The following 12 crystals with the fluorite structure were calculated with revPBE in FLEUR, and the table reports their density of states near the Fermi level and Fermi velocity. The crystal structures used here had previously been relaxed with PBE. Of the quantities listed, the mean atomic mass is the one determined by the formula and not by the calculations.

| crystal | DOS within 0.2 eV of the Fermi level (states/eV per atom) | mean atomic mass (u) | mean Fermi velocity (×10⁵ m/s) |
|---|---|---|---|
| NiPt2 | 1.2 | 149.62 | 2.2 |
| RhMo2 | 1.2 | 98.27 | 3.6 |
| RuMo2 | 1.1 | 97.66 | 4.1 |
| CoMo2 | 1.3 | 83.61 | 3.3 |
| IrO2 | 0.5 | 74.74 | 4.7 |
| AlMo2 | 1.3 | 72.96 | 3.3 |
| LuH2 | 0.2 | 59.00 | 7.2 |
| RuSi2 | 0.8 | 52.41 | 5.5 |
| CoSi2 | 0.3 | 38.37 | 7.4 |
| NiSi2 | 0.3 | 38.29 | 6.8 |
| MnSi2 | 0.7 | 37.04 | 4.8 |
| TiSi2 | 1.1 | 34.68 | 3.6 |

The Fermi velocity is highest for CoSi2 and lowest for NiPt2, with values of 7.4 ×10⁵ m/s and 2.2 ×10⁵ m/s respectively. There is a general tendency for the Fermi velocity to decrease as the density of states near the Fermi level increases, with some departures from it. RuSi2 and IrO2 run counter to this tendency. RuSi2 has the higher density of states near the Fermi level of the two, 0.8 states/eV per atom against 0.5 states/eV per atom, but a higher Fermi velocity, 5.5 ×10⁵ m/s against 4.7 ×10⁵ m/s.